**Table of effective electron mass, volume per atom, Debye temperature and Young's modulus for crystals that contain magnesium**

Calculations with PBE in the unnamed code give the effective electron mass, volume per atom, Debye temperature and Young's modulus listed below for 13 crystals that contain magnesium.

```
crystal     structure  electron mass (mₑ)  volume per atom (Å³)  elastic Debye temperature (K)  Young's modulus (GPa)
Mg3TeS2          P3m1               0.237                26.513                            274                  44.28
MgZnCd2S4        Amm2               0.187                24.907                            235                  42.05
MgZnCd2O4        Amm2               0.157                15.105                            297                  68.55
SrMgO2           Pnma               0.356                14.175                            444                 109.41
Mg4Si3SnN8       P3m1               0.226                11.840                            649                 183.54
Mg3ZnSn2O8       R-3m               0.236                11.737                            509                 161.07
MgZnGe4O10       Amm2               0.255                11.105                            544                 176.35
MgGe2O5          Cmcm               0.287                11.044                            584                 187.14
MgGa2O4          Imma               0.249                10.507                            631                 228.11
Mg2TiGeO6          R3               1.354                10.314                            675                 214.24
Mg4Zn3O7         C2/m               0.274                 9.853                            658                 223.38
MgCo2O4          Pmmn               1.062                 9.781                            460                 117.75
MgO         rock salt               0.338                 9.621                            896                 278.60
```

The Debye temperature is highest for MgO, at 896 K, and lowest for MgZnCd2S4, at 235 K. As a general tendency, the Young's modulus is higher where the Debye temperature is higher. The tendency does not hold for every pair. For Mg2TiGeO6, the Debye temperature is higher than for MgGa2O4 (675 K and 631 K), but the Young's modulus is lower (214.24 GPa and 228.11 GPa). Separating the 10 crystals that contain oxygen from the rest gives a mean Debye temperature of 570 K for the former and 386 K for the latter.